The table lists the lattice parameters a of 10 crystals of the Cu3Au type, calculated with PBE in VASP. The mean atomic mass was not calculated but followed directly from the formula of each crystal.

| crystal | mean atomic mass (u) | a (Å) |
|---|---|---|
| Ta3Se | 155.46 | 4.14 |
| PtGe3 | 103.24 | 4.15 |
| Ga3P | 60.04 | 4.19 |
| YTi3 | 58.13 | 4.33 |
| ZnSe3 | 75.57 | 4.33 |
| Tl3Pd | 179.89 | 4.66 |
| SrLi3 | 27.11 | 4.86 |
| Ca3Nb | 53.29 | 4.99 |
| Na3Li | 18.98 | 5.04 |
| Ca3Se | 49.80 | 5.05 |

The largest lattice parameter a in the set belonged to Ca3Se, at 5.05 Å, while Ta3Se had the smallest lattice parameter a, at 4.14 Å. When the crystals were compared pairwise, the one with the larger lattice parameter a usually had the lower mean atomic mass. An exception was Tl3Pd, whose lattice parameter a of 4.66 Å exceeded the 4.19 Å of Ga3P, while its mean atomic mass of 179.89 u was higher than the 60.04 u of Ga3P.